Here we turn to 9 crystals of three elements. Their longitudinal speed of sound and Poisson's ratio, as listed in the table, come from calculations with PET-MAD-S 1.6 performed in UPET.

```
crystal   structure  longitudinal speed of sound (km/s)  Poisson's ratio
TiWN           P3m1                               5.868            0.351
ZrHfN2          R3m                               5.694            0.346
Ta2Nb3N5       R-3m                               5.644            0.357
CuPSe          Pnma                               4.809            0.309
Na2BrF       P4/mmm                               4.152            0.262
SrSnSe2        Imma                               4.066            0.250
GaCuTe2         R3m                               3.718            0.304
GePb6C5          R3                               3.702            0.257
ZnSn3Te4      Pm-3m                               3.363            0.261
```

Where the Poisson's ratio is higher, the longitudinal speed of sound is usually higher too. Counter to this trend, the Poisson's ratio of ZnSn3Te4 (0.261) is higher than that of SrSnSe2 (0.250), and yet the longitudinal speed of sound of ZnSn3Te4 (3.363 km/s) is lower than that of SrSnSe2 (4.066 km/s). At the upper end of the Poisson's ratio values stands Ta2Nb3N5 with 0.357. The lower end is held by SrSnSe2, with 0.250.